This table holds calculated shear modulus, volume per atom and Poisson's ratio for 9 crystals that contain boron. The calculations used rev-vdW-DF2 and were run in VASP.

```
crystal	shear modulus (GPa)	volume per atom (Å³)	Poisson's ratio
InBAsN (Amm2)	20.11	19.79	0.37
B3SbN2 (R32)	29.07	14.61	0.27
AlBAsN (Amm2)	30.11	16.46	0.35
B3AsN2 (R32)	35.75	13.27	0.24
BAs (P-6m2)	38.89	18.31	0.24
B4PN3 (P-6m2)	60.63	10.67	0.26
B3AsN2 (Cm)	83.05	10.55	0.25
B3PN2 (Cm)	103.72	9.65	0.24
BN (zinc blende)	385.98	5.92	0.12
```

The volume per atom and the shear modulus tend to move in opposite directions in this table. BAs and B3SbN2 go against this tendency. BAs has the larger volume per atom of the two (18.31 Å³ against 14.61 Å³). Yet its shear modulus is higher: 38.89 GPa against 29.07 GPa. Of the crystals listed, 5 contain arsenic. Their mean volume per atom is 15.68 Å³, against 10.21 Å³ for the others. For InBAsN the volume per atom is 19.79 Å³, the largest value here. For BN it is 5.92 Å³, the smallest value.